Overview of maximum gap near the Fermi level, distance to the site's neighbours and change in volume per atom in point defects in crystals that contain arsenic

We ran GFN1-xTB calculations in tblite 0.8.0 for 8 point defects in crystals that contain arsenic, and the table shows the resulting maximum gap near the Fermi level, distance to the site's neighbours and change in volume per atom.

| crystal | crystal structure | defect | max. gap near the Fermi level (eV) | mean distance to neighbours (Å) | change in volume (%) |
|---|---|---|---|---|---|
| B6AsP5 | Cm | 20% Si | 1.427 | 2.008 | 2.6 |
| B5As2P3 | Imm2 | Se-doped, cell of 30 atoms | 1.770 | 2.123 | 1.5 |
| B3As2P | Imm2 | Ge-doped, cell of 30 atoms | 1.372 | 2.062 | 0.8 |
| BAs | zinc blende | Se-doped, cell of 32 atoms | 1.375 | 2.084 | 0.1 |
| B3AsN2 | Cm | Be-doped, cell of 36 atoms | 0.994 | 1.617 | 0.0 |
| GaB5As6 | Cm | Si-doped, cell of 36 atoms | 0.665 | 2.007 | −0.2 |
| B2AsN | P-4m2 | 25% S | 1.264 | 1.921 | −0.3 |
| B3AsP2 | Imm2 | S-doped, cell of 30 atoms | 1.901 | 2.023 | −0.4 |

If you sort by maximum gap near the Fermi level, S-doped B3AsP2 comes out on top with 1.901 eV, while Si-doped GaB5As6 sits at the bottom with 0.665 eV. On the whole, distance to the site's neighbours and maximum gap near the Fermi level rise together here: a larger distance to the site's neighbours usually comes with a larger maximum gap near the Fermi level. An example that goes the other way: the distance to the site's neighbours of Ge-doped B3As2P (2.062 Å) is larger than that of B6AsP5 with 20% Si (2.008 Å), and still Ge-doped B3As2P has a smaller maximum gap near the Fermi level, 1.372 eV compared with 1.427 eV. Se-doped BAs and S-doped B3AsP2 form another exception. The distance to the site's neighbours of Se-doped BAs is 2.084 Å and that of S-doped B3AsP2 is 2.023 Å, so Se-doped BAs has the larger distance to the site's neighbours of the two. Its maximum gap near the Fermi level, however, is smaller: 1.375 eV for Se-doped BAs against 1.901 eV for S-doped B3AsP2. The mean maximum gap near the Fermi level is 1.618 eV for the 4 crystals that contain phosphorus and 1.075 eV for all the others.